### Band gap and ionisation energy, films with (11-20) faces

Band gap and ionisation energy were calculated for 17 films with (11-20) faces with PBEsol in PySCF 2.15.1 and are collected below. Before the runs, all structures had been relaxed with PBE.

<table>
<tr><th>crystal</th><th>crystal structure</th><th>film</th><th>band gap (eV)</th><th>ionisation energy (eV)</th></tr>
<tr><td>ZnTe(11-20)</td><td>wurtzite</td><td>8.7 Å</td><td>2.057</td><td>5.314</td></tr>
<tr><td>Cd2SeS(11-20)</td><td>R3m</td><td>8.6 Å</td><td>1.465</td><td>5.817</td></tr>
<tr><td>InAlSb2(11-20)</td><td>R3m</td><td>9.1 Å</td><td>0.801</td><td>4.757</td></tr>
<tr><td>AlIn4Sb3As2(11-20)</td><td>R3m</td><td>6.8 Å</td><td>0.259</td><td>4.817</td></tr>
<tr><td>AlBSbAs(11-20)</td><td>R3m</td><td>3.9 Å</td><td>1.264</td><td>5.356</td></tr>
<tr><td>GeTe(11-20)</td><td>R3m</td><td>4.2 Å</td><td>0.539</td><td>4.642</td></tr>
<tr><td>K5BrCl4(11-20)</td><td>R-3m</td><td>9.1 Å</td><td>3.998</td><td>5.634</td></tr>
<tr><td>Pb3SeS2(11-20)</td><td>P-3m1</td><td>8.6 Å</td><td>1.241</td><td>4.690</td></tr>
<tr><td>Sn2Pb3Se3S2(11-20)</td><td>R-3m</td><td>4.3 Å</td><td>1.383</td><td>4.817</td></tr>
<tr><td>CdTe(11-20)</td><td>wurtzite</td><td>11.7 Å</td><td>1.423</td><td>5.337</td></tr>
<tr><td>SnPb2TeS2(11-20)</td><td>P3m1</td><td>6.5 Å</td><td>0.480</td><td>4.292</td></tr>
<tr><td>CdHgS2(11-20)</td><td>R3m</td><td>4.2 Å</td><td>1.691</td><td>5.784</td></tr>
<tr><td>Al2SbAs(11-20)</td><td>R3m</td><td>8.5 Å</td><td>0.848</td><td>4.982</td></tr>
<tr><td>Hg3TeSeS(11-20)</td><td>P3m1</td><td>6.7 Å</td><td>0.761</td><td>5.231</td></tr>
<tr><td>La2Se2S(11-20)</td><td>P-6m2</td><td>4.6 Å</td><td>0.881</td><td>4.545</td></tr>
<tr><td>GeSn2Te2Se(11-20)</td><td>P3m1</td><td>4.3 Å</td><td>0.904</td><td>4.799</td></tr>
<tr><td>Si3Sn(11-20)</td><td>R3m</td><td>6.1 Å, H-capped</td><td>1.413</td><td>4.702</td></tr>
</table>

- In most rows a higher ionisation energy goes with a larger band gap.
- AlIn4Sb3As2(11-20) and La2Se2S(11-20) go against the trend. Ionisation energy: 4.817 eV and 4.545 eV. Band gap: 0.259 eV and 0.881 eV, so the band gap of AlIn4Sb3As2(11-20) is smaller.
- Range of band gap: from 0.259 eV for AlIn4Sb3As2(11-20) to 3.998 eV for K5BrCl4(11-20).